**Computed maximum atomic spin moments across crystals of space group P-3m1**

We report the maximum atomic spin moments of 12 crystals of space group P-3m1. The values were obtained from optB86b-vdW calculations in VASP. The calculations used structures that had previously been relaxed with PBEsol. The mean atomic mass follows from the formula alone and does not come from the calculations.

| crystal | max. spin moment of an atom (μB) | mean atomic mass (u) |
|---|---|---|
| NbCrSi4N6 | 3.0 | 28.4 |
| Fe3Co2Pd | 2.7 | 65.3 |
| Fe3Co2Pt | 2.7 | 80.1 |
| Fe3Co2Ni | 2.7 | 57.3 |
| MnFe3Co2 | 2.5 | 56.7 |
| ZrCr2N3 | 2.4 | 39.5 |
| Ti4NbCrN6 | 2.1 | 35.0 |
| Zr4NbCrN6 | 2.0 | 49.5 |
| Hf4NbCrN6 | 1.9 | 78.6 |
| NbCrRu4N6 | 1.9 | 52.8 |
| Co2NiCu3 | 1.5 | 61.2 |
| Co2NiRu3 | 0.9 | 80.0 |

The maximum atomic spin moment is largest for NbCrSi4N6 and smallest for Co2NiRu3. The mean atomic mass does not follow the maximum atomic spin moment in any clear way here. Separating the 4 crystals that contain iron from the rest gives mean maximum atomic spin moment values of 2.7 μB and 2.0 μB, respectively.